# Crystals that contain tungsten compared by density and Fermi velocity

The following table brings together 17 crystals that contain tungsten, with density and Fermi velocity for each, as calculated with r2SCAN in the unnamed program.

| crystal | density (g/cm³) | mean Fermi velocity (×10⁵ m/s) |
|---|---|---|
| Ti3W (P4/mmm) | 8.1 | 3.0 |
| WSiC2 (R3m) | 8.4 | 3.5 |
| TiWC2 (Pmm2) | 10.0 | 2.8 |
| CoWSi2 (P4/mmm) | 10.0 | 4.8 |
| V3W (P4/mmm) | 10.1 | 4.0 |
| PdWSi (half-Heusler) | 10.5 | 2.4 |
| Nb3W (Fm-3m) | 11.1 | 6.1 |
| NbWC2 (Pmm2) | 11.4 | 3.7 |
| VWN2 (Imm2) | 11.6 | 4.0 |
| ZrW (Cmmm) | 12.4 | 5.3 |
| WMoN2 (P-3m1) | 12.8 | 7.6 |
| W2SiC (R-3m) | 13.4 | 5.3 |
| AlW2 (Fmmm) | 14.1 | 6.0 |
| CuW (Pmma) | 14.9 | 4.8 |
| NbW2 (CdI2 type) | 15.5 | 8.2 |
| RuW (Pmma) | 16.1 | 4.0 |
| W2C (CdI2 type) | 16.8 | 7.1 |

There is a general trend linking the two properties. Crystals whose Fermi velocity is higher mostly have a density that is higher too. The trend does not always hold. Nb3W has a higher Fermi velocity than RuW (6.1 ×10⁵ m/s against 4.0 ×10⁵ m/s), yet its density is lower: 11.1 g/cm³ compared with 16.1 g/cm³. Likewise, the Fermi velocity of CoWSi2 is higher than that of NbWC2, 4.8 ×10⁵ m/s against 3.7 ×10⁵ m/s, and still its density is lower, with 10.0 g/cm³ for CoWSi2 compared with 11.4 g/cm³ for NbWC2. At one end of the range stands NbW2, whose Fermi velocity of 8.2 ×10⁵ m/s is the highest here. At the other end is PdWSi, with 2.4 ×10⁵ m/s.